Calculated band gap, electron affinity and ionisation energy of films that contain aluminium

Listed below are the band gap, electron affinity and ionisation energy of 14 films that contain aluminium. All values are calculated, with PBE+D3(BJ) as the method and GPAW 26.7.0 as the program. Before the present calculations, PBEsol had been used to relax the crystal structures.

| crystal | crystal structure | film | band gap (eV) | electron affinity (eV) | ionisation energy (eV) |
|---|---|---|---|---|---|
| GaAlAs2(11-20) | R3m | 14.0 Å | 0.78 | 4.327 | 5.11 |
| GaAlP2(11-20) | P3m1 | 3.8 Å | 2.11 | 3.635 | 5.74 |
| Al2GaAs2P(11-20) | P3m1 | 7.9 Å | 1.13 | 4.213 | 5.34 |
| Al2PN(11-20) | R3m | 3.4 Å | 2.79 | 2.948 | 5.74 |
| GaAlSb2(11-20) | R3m | 8.7 Å | 0.69 | 3.845 | 4.53 |
| AlGaO3(11-20) | R3c | 7.3 Å | 2.31 | 4.719 | 7.03 |
| Al2TeC(11-20) | R3m | 12.7 Å | 0.43 | 4.020 | 4.45 |
| Al5AsP4(100) | I-4 | 13.1 Å | 0.42 | 4.665 | 5.08 |
| Al3GaP4(010) | Cm | 5.8 Å | 1.24 | 4.413 | 5.65 |
| Li3AlGa2O6(010) | C2/m | 4.3 Å | 2.05 | 3.177 | 5.23 |
| AlIn2P3(010) | Imm2 | 6.1 Å | 0.65 | 4.508 | 5.16 |
| AlGa2N3(010) | Imm2 | 9.5 Å | 2.14 | 3.724 | 5.86 |
| AlP(110) | zinc blende | 5.8 Å | 0.39 | 5.188 | 5.58 |
| AlSb(110) | zinc blende | 8.7 Å | 0.74 | 3.959 | 4.70 |

The values of band gap are bounded by those of Al2PN(11-20) and AlP(110), at 2.79 eV and 0.39 eV respectively. In general, the larger the band gap, the higher the ionisation energy, with some exceptions. AlSb(110) and AlP(110) form an exception: the larger band gap belongs to AlSb(110) (0.74 eV, compared with 0.39 eV), whereas its ionisation energy (4.70 eV) is lower than that of AlP(110) (5.58 eV).